The table below lists the band gap, electron affinity and ionisation energy of 6 films that contain cadmium. All values were calculated with HSE06@PBE in GPAW. Before these calculations, the structures were relaxed with a different method, PBEsol.

```
crystal         crystal structure                     film  band gap (eV)  electron affinity (eV)  ionisation energy (eV)
Zn2CdHgS4(010)                 Cm                    7.9 Å           2.81                     3.9                   6.714
CdTe(10-10)                P3_121                    5.2 Å           1.33                     4.4                   5.694
Cd3Te2Se(110)                   –  14 Å, Se at the surface           1.69                     4.1                   5.750
ZnCd2Te3(010)                Imm2                   13.5 Å           2.06                     3.5                   5.569
CdHgS2(11-20)                P3m1                    8.3 Å           2.24                     4.3                   6.537
CdGeSnO4(010)                   –  10 Å, Ge at the surface           2.29                     4.5                   6.752
```

In most cases, a higher ionisation energy goes together with a larger band gap. The trend does not hold for CdTe(10-10) and ZnCd2Te3(010). Although CdTe(10-10) has the higher ionisation energy of the two (5.694 eV against 5.569 eV), its band gap is smaller than that of ZnCd2Te3(010) (1.33 eV against 2.06 eV). Among the crystals in the table, CdGeSnO4(010) has the highest ionisation energy (6.752 eV) and ZnCd2Te3(010) has the lowest ionisation energy (5.569 eV). The 3 crystals that contain tellurium have a mean ionisation energy of 5.671 eV, compared with 6.668 eV for the remaining crystals.